**Point defects in crystals that contain copper: change in volume per atom and distance to the site's neighbours**

The change in volume per atom and distance to the site's neighbours given here for 11 point defects in crystals that contain copper are computed values. They come from SevenNet-0 calculations carried out with SevenNet.

```json
[
  {"crystal": "CaCuO2", "crystal structure": "P4/mmm", "defect": "N-doped, cell of 32 atoms", "change in volume (%)": 0.2, "mean distance to neighbours (Å)": 1.85},
  {"crystal": "FeCu2GeS4", "crystal structure": "I-42m", "defect": "Al-doped, cell of 32 atoms", "change in volume (%)": -0.4, "mean distance to neighbours (Å)": 2.28},
  {"crystal": "Al6Cu2Pt", "crystal structure": "P-3m1", "defect": "16.7% Si", "change in volume (%)": -2.7, "mean distance to neighbours (Å)": 2.50},
  {"crystal": "Cu2ZnSnSe4", "crystal structure": "I-4", "defect": "Zr-doped, cell of 40 atoms", "change in volume (%)": -0.1, "mean distance to neighbours (Å)": 2.58},
  {"crystal": "TaNbCo3Cu3", "crystal structure": "P-6m2", "defect": "16.7% Mn", "change in volume (%)": -0.1, "mean distance to neighbours (Å)": 2.60},
  {"crystal": "AlCuPt2", "crystal structure": "P4/mmm", "defect": "12.5% Sn", "change in volume (%)": 1.7, "mean distance to neighbours (Å)": 2.82},
  {"crystal": "CuAu2Sn3", "crystal structure": "P-3m1", "defect": "8.33% Ag", "change in volume (%)": 0.1, "mean distance to neighbours (Å)": 2.85},
  {"crystal": "Al12CuRu", "crystal structure": "Amm2", "defect": "Zn-doped, cell of 56 atoms", "change in volume (%)": 0.8, "mean distance to neighbours (Å)": 2.86},
  {"crystal": "SrCu2Sb2", "crystal structure": "P4/nmm", "defect": "12.5% Au", "change in volume (%)": 2.2, "mean distance to neighbours (Å)": 2.87},
  {"crystal": "AlCuTe2", "crystal structure": "P3m1", "defect": "5.56% Cl", "change in volume (%)": 0.6, "mean distance to neighbours (Å)": 2.91},
  {"crystal": "Al4CuPt", "crystal structure": "I422", "defect": "25% In", "change in volume (%)": 8.0, "mean distance to neighbours (Å)": 3.10}
]
```

- The change in volume per atom generally increases with the distance to the site's neighbours. This holds for most, though not necessarily all, of the crystals.
- Compare Zr-doped Cu2ZnSnSe4 with N-doped CaCuO2. The distance to the site's neighbours is 2.58 Å for Zr-doped Cu2ZnSnSe4 and 1.85 Å for N-doped CaCuO2. The change in volume per atom, however, is -0.1 % for Zr-doped Cu2ZnSnSe4 and 0.2 % for N-doped CaCuO2, so that of Zr-doped Cu2ZnSnSe4 is smaller.
- Another exception is found for AlCuTe2 with 5.56% Cl and AlCuPt2 with 12.5% Sn. The distance to the site's neighbours of AlCuTe2 with 5.56% Cl is larger, at 2.91 Å compared with 2.82 Å for AlCuPt2 with 12.5% Sn. Yet the change in volume per atom of AlCuTe2 with 5.56% Cl is smaller, at 0.6 % compared with 1.7 %.
- The change in volume per atom of Al4CuPt with 25% In is the largest in this set, at 8.0 %. At the other end, Al6Cu2Pt with 16.7% Si has a change in volume per atom of -2.7 %.